We calculate the maximum atomic spin moment and maximum gap near the Fermi level of 13 point defects in crystals that contain fluorine with PBEsol, using the unnamed code, and collect the results in the table below.

| crystal | crystal structure | defect | max. spin moment of an atom (μB) | max. gap near the Fermi level (eV) |
|---|---|---|---|---|
| MnF2 | P4_2/mnm | Bi-doped, cell of 24 atoms | 4.1 | 0.97 |
| CdPtF6 | R-3 | Au-doped, cell of 32 atoms | 0.4 | 1.43 |
| MnSb2F12 | – | 16.7% Sn, sheet | 4.1 | 1.90 |
| ZnF2 | Pbcn | 12.5% Cu | 0.7 | 1.78 |
| MnNiF4 | Cmmm | Cu-doped, cell of 24 atoms | 4.0 | 0.60 |
| PaNa3F8 | I4/mmm | 6.25% O | 0.8 | 2.64 |
| NiF2 | rutile | Se-doped, −0.8% biaxial strain in the (001) plane, cell of 24 atoms | 1.6 | 0.26 |
| KMgF3 | cubic perovskite | F vacancy, cell of 39 atoms | 0.0 | 5.19 |
| K2MgZnF6 | Fm-3m | 14.3% Tl | 0.2 | 2.88 |
| Rb4VGaF12 | P-3m1 | V interstitial, cell of 37 atoms | 1.9 | 1.50 |
| LiF | rock salt | Zn-doped, cell of 54 atoms | 0.2 | 5.41 |
| NaMgF3 | Pnma | F vacancy (3-fold site), cell of 39 atoms | 0.0 | 5.21 |
| ZrVF6 | Fm-3m | Ti-doped, cell of 32 atoms | 2.1 | 0.28 |

The maximum gap near the Fermi level ranges from 0.26 eV for Se-doped NiF2 to 5.41 eV for Zn-doped LiF. In most cases, a larger maximum gap near the Fermi level goes together with a smaller maximum atomic spin moment. One departure is seen for MnSb2F12 with 16.7% Sn, whose maximum gap near the Fermi level of 1.90 eV is larger than the 0.26 eV of Se-doped NiF2, while its maximum atomic spin moment of 4.1 μB is larger than the 1.6 μB of Se-doped NiF2. On average, the maximum gap near the Fermi level comes to 4.43 eV for the 3 crystals that contain magnesium and to 1.68 eV for the rest.